### Calculated maximum zone-centre phonon frequency without LO shift, formation energy, volume per atom and minimum optical phonon frequency of crystals that contain tantalum

Each row of the table is one of 9 crystals that contain tantalum. The maximum zone-centre phonon frequency without LO shift, formation energy, volume per atom and minimum optical phonon frequency are given for each. The calculations used r2SCAN and were run in the unnamed plane-wave code.

| crystal | structure | max. phonon at Γ, no LO shift (cm⁻¹) | formation energy (eV/atom) | volume per atom (Å³) | min. optical phonon at Γ (cm⁻¹) |
|---|---|---|---|---|---|
| ScTaO4 | Pnc2 | 856.4 | -3.4697 | 11.6 | 137.6 |
| KLiTa2O6 | R32 | 943.0 | -2.8599 | 12.0 | -164.1 |
| Ba2TaBiO6 | R-3 | 775.2 | -2.7691 | 15.8 | 25.1 |
| LaTaPb2O6 | I4/m | 789.4 | -2.4688 | 15.4 | -135.9 |
| ZrTi2TaN4 | P4mm | 615.9 | -1.6760 | 10.5 | 125.2 |
| TaAlN | P4/nmm | 639.7 | -0.6747 | 13.1 | 92.5 |
| TiTaAl6 | P4/mmm | 364.5 | -0.4065 | 15.6 | 145.4 |
| TiTaGe2 | Pmmm | 221.2 | -0.1679 | 16.2 | 81.9 |
| TiTa2Al | P4/mmm | 299.2 | -0.0676 | 16.9 | 112.7 |

There is a trend here. As the formation energy goes up, the volume per atom tends to go up too. Expect some exceptions. Not every pair follows the trend. For TaAlN the formation energy is -0.6747 eV/atom and the volume per atom is 13.1 Å³. For Ba2TaBiO6 they are -2.7691 eV/atom and 15.8 Å³. So TaAlN has the higher formation energy, but its volume per atom is smaller. For TiTa2Al the volume per atom is 16.9 Å³. No crystal in the table goes above that. For ZrTi2TaN4 it is 10.5 Å³, and none goes below. Read the minus signs in this table with care. Each negative phonon frequency marks an imaginary frequency. So the structure, in this form, is not stable.